### Defect formation energy, maximum shift of a host atom and outward shift of the neighbours of point defects in crystals that contain selenium

This report covers 6 point defects in crystals that contain selenium. Their defect formation energy, maximum shift of a host atom and outward shift of the neighbours were obtained from r2SCAN+D3(BJ)-ATM calculations carried out with the unnamed plane-wave code.

| crystal | crystal structure | defect | defect formation energy (eV) | max. shift of a host atom (Å) | mean outward shift of neighbours (Å) |
|---|---|---|---|---|---|
| CdHg2Te2Se | P3m1 | Cd vacancy, cell of 23 atoms | 2.62 | 0.3 | −0.14 |
| In5CuSe8 | F-43m | Cu-on-Se antisite (next to 1 Cu and 3 In), cell of 28 atoms | 3.41 | 0.3 | 0.01 |
| Mo2SeS3 | P3m1 | S-on-Mo antisite (next to 6 S), cell of 24 atoms | 6.75 | 0.2 | 0.05 |
| In4SeS5 | C2 | Se-on-S antisite (site 1 of 3), cell of 40 atoms | 0.36 | 0.1 | 0.07 |
| Sc4SeS5 | – | S vacancy (site 3 of 5), sheet, cell of 29 atoms | 3.04 | 2.2 | 0.08 |
| Hf5Se9S | P3m1 | Se vacancy (site 5 of 9), cell of 44 atoms | 4.11 | 0.3 | 0.33 |

We looked for a trend between the defect formation energy and the outward shift of the neighbours here and found none worth stating. The defects are neutral, and their energies refer to atoms exchanged with the pure elements.